Below are 6 crystals that contain bromine with their Poisson's ratio, bulk modulus and elastic constant C13. All values were calculated with PET-MAD-S 1.6 using UPET.

| crystal | Poisson's ratio | bulk modulus (GPa) | C13 (GPa) |
|---|---|---|---|
| CsTiTlBr6 (P3m1) | 0.314 | 10.85 | 2.41 |
| Cs2GeSnBr6 (P4/mmm) | 0.280 | 22.21 | 10.00 |
| TiZnBr6 (R-3) | 0.269 | 27.69 | 18.20 |
| CsRbBr2 (R-3m) | 0.264 | 11.46 | 9.16 |
| Sr2AsBr (R-3m) | 0.232 | 30.20 | 17.21 |
| ThBrN (P4/nmm) | 0.204 | 52.89 | 32.42 |

The highest bulk modulus in the table belongs to ThBrN (52.89 GPa), the lowest to CsTiTlBr6 (10.85 GPa). As a rule, a higher elastic constant C13 goes with a higher bulk modulus, though not in every case. TiZnBr6 goes against this: its elastic constant C13 is higher than that of Sr2AsBr (18.20 GPa against 17.21 GPa), yet its bulk modulus is lower (27.69 GPa against 30.20 GPa). For the 3 crystals that contain caesium, the mean bulk modulus is 14.84 GPa, against 36.93 GPa for the others.